Point defects in crystals that contain arsenic: maximum gap near the Fermi level and maximum atomic spin moment

This table lists the maximum gap near the Fermi level and maximum atomic spin moment of 8 point defects in crystals that contain arsenic, which I calculated with SCAN in VASP. I took the crystal structures as relaxed with r2SCAN and did not relax them again.

```
crystal   crystal structure                                               defect  max. gap near the Fermi level (eV)  max. spin moment of an atom (μB)
LiAsF6                  R-3                           Sn-doped, cell of 32 atoms                                6.24                              0.13
Ga3AsP2                  Cm           Ga vacancy (site 4 of 6), cell of 35 atoms                                1.06                              0.18
KNa2AsO4              I-42m                           Si-doped, cell of 32 atoms                                3.90                              0.21
GaAs            zinc blende                           Fe-doped, cell of 32 atoms                                0.30                              3.55
Al3As2P                Imm2                           Ti-doped, cell of 30 atoms                                0.82                              0.86
Tl3AsSe3                R3m                            I-doped, cell of 28 atoms                                0.61                              0.17
MgSiAs2               I-42d                  Mg-on-Si antisite, cell of 32 atoms                                1.38                              0.14
Al5AsP4                Imm2  Al vacancy (next to 1 As and 3 P), cell of 29 atoms                                0.82                              0.31
```

Of all the crystals here, Sn-doped LiAsF6 has the largest maximum gap near the Fermi level (6.24 eV) and Fe-doped GaAs the smallest maximum gap near the Fermi level (0.30 eV). I see a tendency for crystals with a larger maximum atomic spin moment to have a smaller maximum gap near the Fermi level, with some exceptions. This does not hold for Si-doped KNa2AsO4 and I-doped Tl3AsSe3: Si-doped KNa2AsO4 has the larger maximum atomic spin moment of the two, 0.21 μB against 0.17 μB, and still the larger maximum gap near the Fermi level, 3.90 eV against 0.61 eV.